Using VASP at the PBEsol level, we calculated the mean nearest-neighbour distances of 11 crystals of four elements. The table summarizes the results. Mean atomic masses follow from the composition and are not outputs of the calculations.

| crystal | structure | mean nearest-neighbour distance (Å) | mean atomic mass (u) |
|---|---|---|---|
| YAlGa2O6 | R3 | 1.9526 | 35.1 |
| ZnAgSbO4 | I-4 | 1.9727 | 51.3 |
| La6InCdC2 | P4/mmm | 2.7930 | 108.5 |
| HfNb2Mo3N6 | P-62m | 2.1840 | 61.3 |
| ZrHfTaN3 | Imm2 | 2.2143 | 82.1 |
| Y2TaNbO8 | P-1 | 1.9715 | 48.3 |
| TaNb2VO8 | Pm | 1.9676 | 45.5 |
| SrRhSnO4 | I4mm | 2.0696 | 53.3 |
| CuAgSb2S4 | Pmn2_1 | 2.3745 | 67.9 |
| Mn2AlCo4Ge | P4/mmm | 2.4375 | 55.7 |
| Cd4AsPCl2 | Pm | 2.5480 | 78.3 |

A larger mean nearest-neighbour distance mostly goes with a higher mean atomic mass. Mn2AlCo4Ge departs from this trend: its mean nearest-neighbour distance of 2.4375 Å exceeds the 2.2143 Å of ZrHfTaN3, yet its mean atomic mass of 55.7 u is lower than the 82.1 u of ZrHfTaN3. The mean nearest-neighbour distance spans from 1.9526 Å for YAlGa2O6 to 2.7930 Å for La6InCdC2.